## Exercise: minimum direct gap, birefringence, maximum zone-centre phonon frequency without LO shift and electronic permittivity for a set of crystals that contain lithium

We begin with a table of 10 crystals that contain lithium, giving the minimum direct gap, birefringence, maximum zone-centre phonon frequency without LO shift and electronic permittivity of each as calculated with PBEsol in the program VASP.

```
crystal    structure  minimum direct gap (eV)  birefringence, extraordinary less ordinary index  max. phonon at Γ, no LO shift (cm⁻¹)  electronic relative permittivity
LiLaTi2O6      I-42m                      2.1                                             0.028                                   823                               6.7
Li2TaNbO6      Fm-3m                      1.9                                             0.000                                   977                               5.7
NaLiZnS2       I-4m2                      2.1                                            -0.117                                   450                               4.9
LiScO2      I4_1/amd                      3.9                                            -0.019                                   510                               4.3
Li3BN2      I4_1/amd                      3.2                                            -0.019                                  1726                               3.9
LiGaO2      P4_12_12                      3.3                                            -0.036                                   725                               3.2
LiO         P6_3/mmc                      2.1                                             0.335                                   829                               3.2
LiCl       rock salt                      6.4                                             0.000                                   209                               3.1
LiCl        wurtzite                      5.8                                             0.009                                   370                               2.5
LiSbF6         Fm-3m                      4.8                                             0.000                                   654                               1.9
```

The largest minimum direct gap in the table belongs to LiCl (rock salt), at 6.4 eV, and the smallest to Li2TaNbO6, at 1.9 eV. The minimum direct gap and the electronic permittivity broadly move in opposite directions: the crystals with a larger minimum direct gap are, for the most part, those with a lower electronic permittivity.

This does not hold for every pair. Although the minimum direct gap of LiScO2 (3.9 eV) is larger than that of LiO (2.1 eV), the electronic permittivity of LiScO2 is higher: 4.3 against 3.2. Averaged over the 5 crystals that contain oxygen, the minimum direct gap comes to 2.7 eV, compared with 4.5 eV for the rest.